Calculated with PBE in the unnamed plane-wave code, the electron affinity, ionisation energy and mean nearest-neighbour distance of 9 films with (001) faces that contain nitrogen are collected in the table below.

| crystal | crystal structure | film | electron affinity (eV) | ionisation energy (eV) | mean nearest-neighbour distance (Å) |
|---|---|---|---|---|---|
| Sc3Al2N5(001) | – | 11 Å, Al at the surface | 5.0 | 5.3 | 2.108 |
| ScAlN2(001) | – | 9 Å, Al at the surface | 4.8 | 5.4 | 2.067 |
| SiGeN2O(001) | P2_1 | 9.7 Å | 3.9 | 6.4 | 1.709 |
| Sc3In2N5(001) | – | 11 Å, In at the surface | 3.7 | 4.0 | 2.248 |
| ScInN2(001) | – | 9 Å, In at the surface | 3.6 | 4.0 | 2.247 |
| ScN(001) | rock salt | 11.3 Å | 3.5 | 3.6 | 2.204 |
| YSc2N3(001) | Cmcm | 4.7 Å | 2.4 | 3.1 | 2.140 |
| Y2Sc3N5(001) | – | 11 Å, Y at the surface | 2.2 | 2.3 | 2.252 |
| YScN2(001) | – | 9 Å, Y at the surface | 2.1 | 2.2 | 2.251 |

As a rule, a larger mean nearest-neighbour distance goes with a lower ionisation energy in this table, though not in every case. Not every pair follows this. For Sc3In2N5(001), the mean nearest-neighbour distance is larger than for YSc2N3(001) (2.248 Å against 2.140 Å), but the ionisation energy is higher (4.0 eV against 3.1 eV). The largest mean nearest-neighbour distance in the table belongs to Y2Sc3N5(001) (2.252 Å), the smallest to SiGeN2O(001) (1.709 Å). With almost equal mean nearest-neighbour distance (2.247 Å for ScInN2(001), 2.252 Å for Y2Sc3N5(001)), the two still differ clearly in ionisation energy: 4.0 eV and 2.3 eV.